# Films that contain silver and their calculated mean nearest-neighbour distance, surface energy and ionisation energy

Listed here are 7 films that contain silver together with their mean nearest-neighbour distance, surface energy and ionisation energy, which were computed with PBE using VASP 6.6.1.

| crystal | crystal structure | film | mean nearest-neighbour distance (Å) | surface energy (J/m²) | ionisation energy (eV) |
|---|---|---|---|---|---|
| K2TaAgS4(010) | Fddd | 6.8 Å | 2.5355 | 0.149 | 4.963 |
| Na2Ag2TeO(100) | Cmm2 | 16.3 Å | 2.2085 | 0.201 | 4.226 |
| CuAgAs2S2(100) | Pmn2_1 | 5.8 Å | 2.2667 | 0.263 | 5.000 |
| InAgS2(110) | I-42d | 8.4 Å | 2.4615 | 0.336 | 5.846 |
| BaAg2S2(11-20) | P-3m1 | 8.8 Å | 2.6645 | 0.388 | 4.088 |
| CuAgS2(010) | P2_1/c | 7.0 Å | 2.2789 | 0.439 | 5.338 |
| Li2AgP(0001) | P6_3/mmc | 7.7 Å | 2.5194 | 0.442 | 2.084 |

Within this set, knowing the ionisation energy of a crystal says little about its surface energy. Among the entries, Li2AgP(0001) has the highest surface energy at 0.442 J/m², while K2TaAgS4(010) has the lowest, at 0.149 J/m².